For 9 crystals of space group C222 that contain oxygen, the lattice parameter b and lattice parameter c were obtained from PET-OMat-S calculations in UPET and are collected in the following table.

| crystal | b (Å) | c (Å) |
|---|---|---|
| Si2GeO6 | 9.095 | 5.7050 |
| ZrGe3O8 | 9.703 | 5.4114 |
| WSi2O6 | 9.935 | 6.3567 |
| HfTiV2O8 | 9.947 | 5.4316 |
| Ti2NbVO8 | 9.980 | 5.4555 |
| TaNbV2O8 | 9.982 | 5.5582 |
| Ti2NbMoO8 | 10.017 | 5.5621 |
| Ti3SnO8 | 10.113 | 5.4342 |
| Hf3WO8 | 10.486 | 5.6730 |

The lattice parameter b does not vary in any systematic way with the lattice parameter c for these crystals. The smallest lattice parameter c is obtained for ZrGe3O8, with 5.4114 Å, and the largest for WSi2O6, with 6.3567 Å. For the 4 crystals that contain titanium, the lattice parameter c averages 5.4709 Å, against 5.7409 Å for all other entries.